Listed are 12 crystals of three elements with their minimum direct gaps, as calculated in VASP with LAK. Before these calculations, the structures had been relaxed with r2SCAN. The mean atomic mass needed no calculation beyond the formula.

| crystal | structure | minimum direct gap (eV) | mean atomic mass (u) |
|---|---|---|---|
| BaGeO3 | P2_12_12_1 | 4.5 | 52 |
| Mg3Se2S | P-3m1 | 3.7 | 44 |
| Mg2ZnO3 | P6_3mc | 2.8 | 27 |
| YNbO4 | P2_1/c | 2.7 | 41 |
| Zn3Sn2O5 | Imm2 | 2.5 | 51 |
| ZrTiO4 | R-3m | 2.3 | 34 |
| Cs2PtBr6 | Fm-3m | 1.8 | 104 |
| Au3AsSe3 | R3c | 1.7 | 129 |
| HgPbS2 | R3m | 1.5 | 118 |
| Sr2PdO3 | Immm | 1.1 | 55 |
| TiSn3Se8 | R-3m | 0.5 | 86 |
| HgCdTe2 | P3m1 | 0.2 | 142 |

On the whole, a larger minimum direct gap went with a lower mean atomic mass in this table. BaGeO3 and ZrTiO4 did not fit the tendency. BaGeO3 had the larger minimum direct gap, 4.5 eV against 2.3 eV, and still the higher mean atomic mass, 52 u against 34 u. At the top of the range in minimum direct gap stood BaGeO3 with 4.5 eV, and at the bottom HgCdTe2 with 0.2 eV.